Using PBEsol as implemented in VASP, we obtain the defect formation energy, maximum shift of a host atom and density of states near the Fermi level of 12 arsenic vacancies, shown in the table.

```
crystal      crystal structure                                                                  defect  defect formation energy (eV)  max. shift of a host atom (Å)  DOS within 0.4 eV of the Fermi level (states/eV per atom)
Nb2AsP                    Imm2  As vacancy, −0.75% biaxial strain in the (001) plane, cell of 35 atoms                          3.92                           0.04                                                        0.4
TaNb5As6                 P-6m2                              As vacancy (site 3 of 3), cell of 35 atoms                          4.14                           0.05                                                        0.3
TaSiAs                  P4/nmm     As vacancy, +1% biaxial strain in the (001) plane, cell of 23 atoms                          2.85                           0.05                                                        0.3
TiAs                  P6_3/mmc                              As vacancy (site 1 of 2), cell of 31 atoms                          3.61                           0.07                                                        0.6
MoAs                  P6_3/mmc                                            As vacancy, cell of 31 atoms                          2.38                           0.08                                                        0.6
SrCo2As2                I4/mmm                                            As vacancy, cell of 24 atoms                          3.09                           0.09                                                        0.8
SbAs                       R3m                                            As vacancy, cell of 31 atoms                          1.44                           0.19                                                        0.3
Pd2As                    P-62m                              As vacancy (site 2 of 2), cell of 26 atoms                          0.54                           0.25                                                        0.4
ZrZn4As2P2              P4/mmm                              As vacancy (4-fold site), cell of 35 atoms                          2.87                           0.32                                                        0.3
GaInAsN                   P3m1                                            As vacancy, cell of 35 atoms                          1.79                           0.36                                                        0.1
Ag3As                   P6_3cm                                            As vacancy, cell of 23 atoms                          0.89                           0.57                                                        0.3
YSc3AlInAs6               Pmm2                              As vacancy (site 3 of 6), cell of 23 atoms                          1.82                           0.92                                                        0.4
```

The maximum shift of a host atom ranges from 0.04 Å for the As vacancy in Nb2AsP to 0.92 Å for the As vacancy in YSc3AlInAs6. The defect formation energy mostly decreases as the maximum shift of a host atom increases: a larger maximum shift of a host atom usually comes with a lower defect formation energy. The As vacancy in YSc3AlInAs6 departs from this trend: its maximum shift of a host atom is larger than that of the As vacancy in Pd2As (0.92 Å against 0.25 Å), yet its defect formation energy is higher (1.82 eV against 0.54 eV). The As vacancy in SrCo2As2 also departs from the trend. It has the larger maximum shift of a host atom (0.09 Å against 0.05 Å for the As vacancy in TaSiAs), yet its defect formation energy is higher (3.09 eV against 2.85 eV).

The defect energies describe neutral defects, with atoms exchanged with the pure elements.